This file holds Young's modulus, Debye temperature and mean nearest-neighbour distance for 10 crystals of three elements. The values come from PBEsol calculations run in VASP 6.6.1.

| crystal | Young's modulus (GPa) | elastic Debye temperature (K) | mean nearest-neighbour distance (Å) |
|---|---|---|---|
| TiCoBi (half-Heusler) | 156.8 | 314 | 2.576 |
| KNa7Se4 (P-43m) | 31.6 | 240 | 2.952 |
| Nb6AlIr (Pm-3) | 248.9 | 410 | 2.607 |
| Si2Ge3Sn (I-4m2) | 113.2 | 365 | 2.451 |
| GaB3Sb4 (Amm2) | 141.2 | 374 | 2.322 |
| TaNbIr6 (Fm-3m) | 566.5 | 454 | 2.746 |
| In2AuPd2 (P3m1) | 76.5 | 197 | 2.669 |
| Si2SnC (I-42d) | 172.0 | 498 | 2.104 |
| MgPtSb (half-Heusler) | 101.5 | 248 | 2.716 |
| Al4Bi3As (P-4m2) | 62.6 | 222 | 2.656 |

The Young's modulus is highest for TaNbIr6 and lowest for KNa7Se4. The values are 566.5 GPa and 31.6 GPa. Crystals with a higher Young's modulus mostly have a higher Debye temperature as well. There are exceptions. One exception is In2AuPd2. It has a higher Young's modulus than KNa7Se4 (76.5 GPa against 31.6 GPa), but its Debye temperature is lower (197 K against 240 K).